**Table of elastic constant C44, elastic constant C33, transverse speed of sound and longitudinal speed of sound: crystals that contain ruthenium**

This page collects calculated values of elastic constant C44, elastic constant C33, transverse speed of sound and longitudinal speed of sound for 11 crystals that contain ruthenium. All calculations were carried out in VASP with r2SCAN.

<table>
<tr><th>crystal</th><th>structure</th><th>C44 (GPa)</th><th>C33 (GPa)</th><th>transverse speed of sound (km/s)</th><th>longitudinal speed of sound (km/s)</th></tr>
<tr><td>NbRu</td><td>P4/mmm</td><td>51.45</td><td>347</td><td>2.43</td><td>5.7</td></tr>
<tr><td>RuSbO3</td><td>R3c</td><td>85.32</td><td>46</td><td>2.36</td><td>4.3</td></tr>
<tr><td>ThLaRu6B4</td><td>P6/mmm</td><td>90.84</td><td>374</td><td>3.15</td><td>6.0</td></tr>
<tr><td>RuGe2</td><td>I4/mcm</td><td>76.36</td><td>295</td><td>3.01</td><td>5.6</td></tr>
<tr><td>Al4Co2RhRu</td><td>I4/mmm</td><td>141.42</td><td>382</td><td>4.32</td><td>7.3</td></tr>
<tr><td>ThRu3B2</td><td>P6/mmm</td><td>88.32</td><td>404</td><td>3.10</td><td>5.8</td></tr>
<tr><td>RuSn2</td><td>I4/mcm</td><td>64.58</td><td>218</td><td>2.68</td><td>4.9</td></tr>
<tr><td>Al2Ru</td><td>I4/mmm</td><td>182.94</td><td>301</td><td>4.68</td><td>7.7</td></tr>
<tr><td>NiRu</td><td>P4/mmm</td><td>189.78</td><td>354</td><td>3.35</td><td>6.3</td></tr>
<tr><td>ThRu2Ge2</td><td>I4/mmm</td><td>76.75</td><td>254</td><td>2.72</td><td>5.0</td></tr>
<tr><td>Al4Co2AgRu</td><td>I4/mmm</td><td>117.85</td><td>239</td><td>3.80</td><td>6.7</td></tr>
</table>

In general, the transverse speed of sound rises with the longitudinal speed of sound, though not in every case. The trend does not hold for NbRu and ThRu2Ge2. Although the longitudinal speed of sound of NbRu is higher (5.7 km/s compared with 5.0 km/s), its transverse speed of sound of 2.43 km/s is lower than the 2.72 km/s of ThRu2Ge2. For the 3 entries that contain aluminium, the longitudinal speed of sound averages 7.2 km/s. The corresponding mean for the other entries is 5.5 km/s. The longitudinal speeds of sound range from 4.3 km/s for RuSbO3 to 7.7 km/s for Al2Ru.

Calculations of this kind do not show whether all of these crystals can be made, and some of them exist only on paper.